**Calculated minimum direct gaps for crystals of space group Cm**

Calculations with LDA in VASP give the minimum direct gaps of the 10 crystals of space group Cm shown in the table. The crystal structures were relaxed beforehand with PBE. The mean atomic mass is not a result of the calculations. It follows directly from the chemical formula.

```
crystal    mean atomic mass (u)  minimum direct gap (eV)
In2SiGeO7                  40.2                     2.15
ScInS3                     51.2                     0.95
Zn6Te5S                    88.5                     0.59
Ga2SiGeO7                  32.0                     2.43
MgZn5O6                    37.3                     1.00
Al2SiGeO7                  24.2                     3.38
Si7Ge3                     41.4                     0.78
Ga2InN3                    49.4                     0.70
Ge4SnTe4S                  95.2                     0.37
Zn2CdO3                    48.5                     0.17
```

Reading down the minimum direct gap column, the largest value is that of Al2SiGeO7, 3.38 eV, and the smallest value is that of Zn2CdO3, 0.17 eV. As a rule, though not without exception, a crystal with a higher mean atomic mass has a smaller minimum direct gap. An exception: ScInS3 has a higher mean atomic mass than Zn2CdO3 (51.2 u and 48.5 u), but the minimum direct gap of ScInS3, 0.95 eV, is larger than that of Zn2CdO3, 0.17 eV.